We run VASP with r2SCAN on 17 crystals that contain gallium and report their calculated formation energy and reflectance at 589 nm in the table.

\begin{tabular}{lrrr}
\hline
crystal & structure & formation energy (eV/atom) & reflectance at 589 nm (\%) \\
\hline
Li8Al3GaRh4 & P-43m & -0.5115 & 68.7 \\
Li8AlGa3Rh4 & P-43m & -0.5139 & 68.2 \\
GaIr & Pnma & -0.3542 & 52.6 \\
AlGa4In3Sb8 & Pm & -0.2073 & 40.9 \\
AlGa4In3As8 & Pm & -0.4185 & 34.5 \\
AlGaAu2Se4 & I-4 & -0.4731 & 34.1 \\
AlGa4In3P8 & Pm & -0.4523 & 30.3 \\
AlGa2Ag3S6 & P31m & -0.6100 & 29.0 \\
AlGa2Ag3S6 & P31c & -0.6097 & 28.8 \\
Al3Ga5C6 & Pm & 0.1636 & 28.6 \\
AgGaS2 & I-42d & -0.6388 & 22.0 \\
GaIn3S6 & P1 & -0.7455 & 19.8 \\
AlGa4In3N8 & Pm & -0.5273 & 19.3 \\
NdGaO3 & cubic perovskite & -2.7495 & 14.6 \\
PrGaO3 & cubic perovskite & -2.8643 & 14.5 \\
InGaZnO4 & R3m & -1.9047 & 11.9 \\
GaCd2AgO4 & Ama2 & -1.2243 & 11.9 \\
\hline
\end{tabular}

- Where the formation energy is higher, the reflectance at 589 nm is usually higher too.
- An exception is Al3Ga5C6, whose formation energy of 0.1636 eV/atom is higher than that of Li8AlGa3Rh4 (−0.5139 eV/atom), while its reflectance at 589 nm, 28.6 %, is lower than that of Li8AlGa3Rh4, 68.2 %.
- The 4 crystals that contain oxygen have a mean reflectance at 589 nm of 13.2 %, the others one of 36.7 %.
- Along the series AlGa4In3N8 19.3 %, AlGa4In3P8 30.3 %, AlGa4In3As8 34.5 %, AlGa4In3Sb8 40.9 %, the reflectance at 589 nm rises at each step down the group.